Gap between filled and empty levels and maximum atomic spin moment for a set of point defects in crystals that contain gallium

The table lists the gap between filled and empty levels and maximum atomic spin moment of 9 point defects in crystals that contain gallium. All values were calculated with r2SCAN+D4 in the unnamed plane-wave code.

```json
[
  {"crystal": "Ga3InS4", "crystal structure": "P3m1", "defect": "Ga vacancy (site 1 of 3), cell of 31 atoms", "gap between filled and empty levels (eV)": 0.000, "max. spin moment of an atom (μB)": 0.1},
  {"crystal": "GaInN2", "crystal structure": "R3m", "defect": "In vacancy, cell of 27 atoms", "gap between filled and empty levels (eV)": 0.662, "max. spin moment of an atom (μB)": 0.6},
  {"crystal": "Ga2TeSe2", "crystal structure": "I4_1md", "defect": "As-doped, cell of 30 atoms", "gap between filled and empty levels (eV)": 0.649, "max. spin moment of an atom (μB)": 0.4},
  {"crystal": "Al2GaInN4", "crystal structure": "Cm", "defect": "C-doped, cell of 32 atoms", "gap between filled and empty levels (eV)": 0.268, "max. spin moment of an atom (μB)": 0.3},
  {"crystal": "GaN", "crystal structure": "zinc blende", "defect": "Cl-doped, cell of 32 atoms", "gap between filled and empty levels (eV)": 0.000, "max. spin moment of an atom (μB)": 0.0},
  {"crystal": "Ga4P3N", "crystal structure": "P-4m2", "defect": "P interstitial, cell of 33 atoms", "gap between filled and empty levels (eV)": 0.533, "max. spin moment of an atom (μB)": 0.1},
  {"crystal": "AlGaO3", "crystal structure": "R3c", "defect": "Al vacancy, cell of 39 atoms", "gap between filled and empty levels (eV)": 0.130, "max. spin moment of an atom (μB)": 0.5},
  {"crystal": "Ca2Ga2O5", "crystal structure": "Ima2", "defect": "P-doped, cell of 36 atoms", "gap between filled and empty levels (eV)": 1.077, "max. spin moment of an atom (μB)": 0.4},
  {"crystal": "InGaZnO4", "crystal structure": "Imma", "defect": "Zn-on-In antisite, cell of 28 atoms", "gap between filled and empty levels (eV)": 0.000, "max. spin moment of an atom (μB)": 0.1}
]
```

Most crystals with a larger maximum atomic spin moment also have a larger gap between filled and empty levels. The rule is not strict. The Al vacancy in AlGaO3 and the P interstitial in Ga4P3N go against this tendency. The maximum atomic spin moment of the Al vacancy in AlGaO3 is larger, 0.5 μB against 0.1 μB. Yet its gap between filled and empty levels is smaller, 0.130 eV against 0.533 eV.